# Films that contain niobium, with calculated mean nearest-neighbour distance and surface energy

For 11 films that contain niobium, the mean nearest-neighbour distance and surface energy given here were computed at the MACE-MPA-0 level using MACE 0.3.16.

<table>
<tr><th>crystal</th><th>crystal structure</th><th>film</th><th>mean nearest-neighbour distance (Å)</th><th>surface energy (J/m²)</th></tr>
<tr><td>ZrNbCN(11-20)</td><td>R3m</td><td>9.6 Å</td><td>2.160</td><td>2.5</td></tr>
<tr><td>TiNbAlC(11-20)</td><td>P-6m2</td><td>6.2 Å</td><td>2.240</td><td>2.3</td></tr>
<tr><td>HfNbCrN3(11-20)</td><td>P3m1</td><td>4.8 Å</td><td>2.074</td><td>2.2</td></tr>
<tr><td>NbPt2(001)</td><td>Immm</td><td>16.9 Å</td><td>2.818</td><td>2.0</td></tr>
<tr><td>TaNbN2(11-20)</td><td>P-6m2</td><td>8.9 Å</td><td>2.140</td><td>2.0</td></tr>
<tr><td>Hf2Ti2NbC5(010)</td><td>Imm2</td><td>8.9 Å</td><td>2.186</td><td>2.0</td></tr>
<tr><td>HfTaNbC3(110)</td><td>I4mm</td><td>6.8 Å</td><td>2.196</td><td>1.9</td></tr>
<tr><td>NbC(110)</td><td>zinc blende</td><td>10.2 Å</td><td>2.049</td><td>1.8</td></tr>
<tr><td>NbAlO4(100)</td><td>C2/m</td><td>17.4 Å</td><td>1.883</td><td>1.4</td></tr>
<tr><td>TaNbAg2O6(11-20)</td><td>R-3</td><td>8.2 Å</td><td>2.010</td><td>0.8</td></tr>
<tr><td>MgNb2O5(001)</td><td>Cmcm</td><td>14.7 Å</td><td>1.939</td><td>0.6</td></tr>
</table>

In general, the surface energy rises with the mean nearest-neighbour distance, though not in every case. One departure concerns NbPt2(001) and ZrNbCN(11-20). The mean nearest-neighbour distance is 2.818 Å for NbPt2(001) and 2.160 Å for ZrNbCN(11-20), while the surface energy is 2.0 J/m² and 2.5 J/m² respectively, so the surface energy of NbPt2(001) is lower despite the larger mean nearest-neighbour distance. Among the crystals listed, ZrNbCN(11-20) has the highest surface energy, at 2.5 J/m², while MgNb2O5(001) has the lowest, at 0.6 J/m².